### Comparison of crystals of space group Pmmm by calculated density, volume per atom, density of states near the Fermi level and Fermi velocity

The table collects the calculated density, volume per atom, density of states near the Fermi level and Fermi velocity of 12 crystals of space group Pmmm, obtained with PBEsol as implemented in CP2K 2026.2.

| crystal | density (g/cm³) | volume per atom (Å³) | DOS within 0.2 eV of the Fermi level (states/eV per atom) | mean Fermi velocity (×10⁵ m/s) |
|---|---|---|---|---|
| NbAlCuRu | 8.16 | 14.5 | 0.5 | 5.1 |
| CoIrRuW | 16.81 | 13.2 | 0.5 | 4.8 |
| MnZnNi2 | 8.46 | 11.7 | 0.4 | 4.7 |
| TiNbSiGe | 6.39 | 15.7 | 0.6 | 4.7 |
| HfTiSi2 | 7.44 | 15.8 | 0.5 | 4.6 |
| TiTaAl2 | 7.26 | 16.2 | 0.6 | 4.2 |
| Fe2NiPt | 12.33 | 12.3 | 0.6 | 4.2 |
| NbCoIrRu | 13.53 | 13.7 | 0.9 | 4.0 |
| TiTaCu2 | 10.44 | 14.2 | 0.9 | 4.0 |
| TiTaGe2 | 9.62 | 16.1 | 0.7 | 3.9 |
| NbCoAgRh | 10.59 | 14.2 | 0.3 | 3.8 |
| Ti2AlGa | 5.14 | 15.5 | 0.8 | 3.3 |

The volume per atom is largest for TiTaAl2 (16.2 Å³) and smallest for MnZnNi2 (11.7 Å³). Crystals with a larger volume per atom tend to have a lower density.

The tendency does not hold for NbCoIrRu and MnZnNi2. With a volume per atom of 13.7 Å³, NbCoIrRu exceeds MnZnNi2 (11.7 Å³), but its density, 13.53 g/cm³, is higher than that of MnZnNi2, 8.46 g/cm³. For NbCoIrRu, a larger volume per atom is found than for MnZnNi2, yet its density is higher. Its atoms are on average heavier, at 111.3 u against 59.4 u, and this accounts for the difference. Averaged over the 6 crystals that contain titanium, the volume per atom is 15.6 Å³. For the other crystals, the average is 13.3 Å³.